This entry collects the density, minimum direct gap and mean nearest-neighbour distance of 8 crystals of space group P3m1. The values are results of optB88-vdW calculations performed with CP2K.

| crystal | density (g/cm³) | minimum direct gap (eV) | mean nearest-neighbour distance (Å) |
|---|---|---|---|
| BaTiSe3 | 5.09 | 0.61 | 2.74 |
| ScGaN2 | 4.49 | 2.11 | 2.01 |
| Zn3Cd3Se5S | 5.07 | 0.58 | 2.52 |
| Cd6SeS5 | 4.73 | 0.61 | 2.58 |
| CdIBr | 5.30 | 2.03 | 2.91 |
| Sn5Se7S3 | 5.24 | 0.54 | 2.73 |
| SrIBr | 3.98 | 3.91 | 3.15 |
| Ti3GeO8 | 2.00 | 3.43 | 1.79 |

As a rule, the density and the minimum direct gap move in opposite directions in this table, although individual crystals may depart from this. The tendency does not hold for CdIBr and Zn3Cd3Se5S. With a density of 5.30 g/cm³, CdIBr lies above Zn3Cd3Se5S at 5.07 g/cm³, yet the minimum direct gap of CdIBr is larger, with 2.03 eV against 0.58 eV. Although the density of CdIBr (5.30 g/cm³) is close to that of Sn5Se7S3 (5.24 g/cm³), their minimum direct gaps differ markedly: 2.03 eV against 0.54 eV.